## Table of maximum atomic spin moment and degree of spin polarisation near the Fermi level for crystals that contain magnesium

Listed below are the calculated maximum atomic spin moment and degree of spin polarisation near the Fermi level of 17 crystals that contain magnesium. The calculations were done with PBEsol in GPAW. The mean atomic mass in the table is not a result of the calculations. It follows directly from the chemical formula.

```
crystal      structure  mean atomic mass (u)  max. spin moment of an atom (μB)  degree of spin polarisation (%)
MgMn2Co          F-43m                  48.3                              3.17                               22
Mg3Fe3As4        P-43m                  54.0                              1.35                               36
MgCu3O4           P3m1                  34.9                              0.07                                4
BaMgIrO4          I4mm                  59.7                              0.53                               41
Mg2CrB6         P6/mmm                  18.4                              1.19                               47
MgFe2O3         I4/mmm                  30.7                              3.51                               87
Mg4VN4           P-43m                  22.7                              0.95                               99
MgCoO2            R-3m                  28.8                              2.54                              100
Mg2Co3Pt3C2      P-4m2                  83.5                              1.15                               15
Mg2ZnCuO4         P4mm                  30.2                              0.47                               39
MgCuF4            Cmmm                  27.3                              0.75                              100
Mg2VFeO6        P4/mmm                  25.1                              2.22                               55
CeMg4Ag2Pt        R-3m                  81.0                              0.78                               63
MgCuO2          Pmc2_1                  30.0                              0.61                               91
MgFeO3             R-3                  25.6                              1.69                              100
LaMg2Mn         P4/mmm                  60.6                              3.42                               13
MgCo           WC type                  41.6                              1.38                               64
```

In this table, the maximum atomic spin moment and the degree of spin polarisation near the Fermi level show no clear relation to each other. Averaged over the 4 crystals that contain copper, the maximum atomic spin moment is 0.47 μB. For the others, the mean is 1.84 μB. The largest maximum atomic spin moment in the table belongs to MgFe2O3, with 3.51 μB, and the smallest maximum atomic spin moment to MgCu3O4, with 0.07 μB.